## Calculated volume per atom and Debye temperature of crystals of the Cu3Au type that contain platinum

For 14 crystals of the Cu3Au type that contain platinum, we collect here the volume per atom and Debye temperature as calculated with PBEsol using VASP.

```
crystal  volume per atom (Å³)  elastic Debye temperature (K)
GdPt3                    17.0                            273
CdPt3                    15.8                            249
LuPt3                    16.1                            292
PtIr3                    14.3                            398
NbPt3                    15.4                            299
PdPt3                    14.9                            264
PtRu3                    13.7                            515
MnPt3                    14.5                            326
Pt3Ge                    15.0                            239
ZnPt3                    14.5                            289
Cu3Pt                    12.3                            317
PtRh3                    13.9                            443
Ni3Pt                    11.7                            409
CuPt3                    14.2                            290
```

The volume per atom spans from 11.7 Å³ for Ni3Pt up to 17.0 Å³ for GdPt3. Broadly, crystals with a larger volume per atom tend to have a lower Debye temperature. Still, there are departures from the trend, such as LuPt3 and PdPt3. Here LuPt3 has the larger volume per atom, at 16.1 Å³ against 14.9 Å³, while its Debye temperature is higher, at 292 K against 264 K.